## Computed work function and mean nearest-neighbour distance for films with (110) faces that contain boron

Below: work function and mean nearest-neighbour distance for 11 films with (110) faces that contain boron, as calculated with PBEsol in VASP.

| crystal | crystal structure | film | work function (eV) | mean nearest-neighbour distance (Å) |
|---|---|---|---|---|
| InB2N3(110) | – | 8 Å, In at the surface | 3.99 | 1.6564 |
| AlB3P4C8(110) | – | 11 Å, Al at the surface | 4.64 | 1.6719 |
| CaB6(110) | Pm-3m | 11.7 Å | 5.10 | 1.8449 |
| CoNiB2(110) | Amm2 | 5.2 Å | 5.40 | 1.9199 |
| BP(110) | zinc blende | 4.8 Å | 5.95 | 1.9214 |
| MnCoNi2B2(110) | Fmm2 | 3.6 Å | 4.55 | 1.9561 |
| B3SbP2(110) | – | 10 Å, Sb at the surface | 4.05 | 1.9570 |
| B7Sb2As5(110) | – | 12 Å, Sb at the surface | 4.50 | 2.0565 |
| WB(110) | I4_1/amd | 5.5 Å | 4.84 | 2.0631 |
| Zn2Be5Al3B5(110) | – | 9 Å, Zn at the surface | 4.96 | 2.0847 |
| BSb(110) | zinc blende | 5.5 Å | 5.11 | 2.2401 |

The mean nearest-neighbour distance ranged from 1.6564 Å for InB2N3(110) up to 2.2401 Å for BSb(110). Across these crystals, the mean nearest-neighbour distance showed no clear dependence on the work function. CaB6(110) and BSb(110) had nearly the same work function (5.10 eV and 5.11 eV) but clearly different values of mean nearest-neighbour distance (1.8449 Å and 2.2401 Å).